The table below lists the transverse speed of sound, Young's modulus and minimum direct gap of 7 crystals of three elements, calculated with AM05 in Quantum ESPRESSO.

| crystal | structure | transverse speed of sound (km/s) | Young's modulus (GPa) | minimum direct gap (eV) |
|---|---|---|---|---|
| CsGeI3 | cubic perovskite | 1.57 | 29 | 0.4 |
| VFeP | half-Heusler | 4.41 | 312 | 1.0 |
| CsGeBr3 | cubic perovskite | 1.76 | 34 | 0.5 |
| VFeBi | half-Heusler | 1.69 | 84 | 1.0 |
| CsGeCl3 | cubic perovskite | 2.09 | 39 | 0.8 |
| MgCdSe2 | P-4m2 | 1.88 | 43 | 1.5 |
| TiCO4 | F-43m | 4.11 | 98 | 3.8 |

A higher transverse speed of sound mostly goes together with a higher Young's modulus in this table. The tendency does not hold for CsGeCl3 and VFeBi: with 2.09 km/s the transverse speed of sound of CsGeCl3 is higher than the 1.69 km/s of VFeBi, while the Young's modulus of CsGeCl3, 39 GPa, is lower than that of VFeBi, 84 GPa. The transverse speed of sound decreases monotonically in the series CsGeCl3 2.09 km/s, CsGeBr3 1.76 km/s, CsGeI3 1.57 km/s, where only one element varies, down a group of the periodic table.